Crystals that contain oxygen: density and volume per atom

Values: density and volume per atom of 11 crystals that contain oxygen, obtained from PBE calculations run in VASP. Mean atomic mass comes from the formula, not from the calculations.

| crystal | structure | density (g/cm³) | mean atomic mass (u) | volume per atom (Å³) |
|---|---|---|---|---|
| TiO2 | P4_2nm | 4.1 | 27 | 10.73 |
| Cu3OF3 | Pm-3m | 5.6 | 38 | 11.11 |
| CuO | rock salt | 6.9 | 40 | 9.56 |
| Mg3CdSe2O2 | P3m1 | 4.9 | 47 | 15.91 |
| ZnGa2O2 | P4/mmm | 6.0 | 47 | 13.08 |
| Sn2TeO3 | P4/mmm | 5.9 | 69 | 19.30 |
| IrSiO | Pm | 9.4 | 79 | 13.93 |
| Zn3PbO | Pm-3m | 8.1 | 84 | 17.27 |
| Hf2NbO2 | I4/mmm | 11.9 | 96 | 13.48 |
| BiSb4O | P6/mmm | 8.0 | 119 | 24.64 |
| Ta3PbO | P4/mmm | 9.4 | 153 | 27.12 |

The volume per atom ranges from 9.56 Å³ for CuO to 27.12 Å³ for Ta3PbO. Crystals with a larger volume per atom mostly have a higher mean atomic mass as well. Sn2TeO3 goes against this: its volume per atom is larger than that of Hf2NbO2 (19.30 Å³ against 13.48 Å³), yet its mean atomic mass is lower (69 u against 96 u).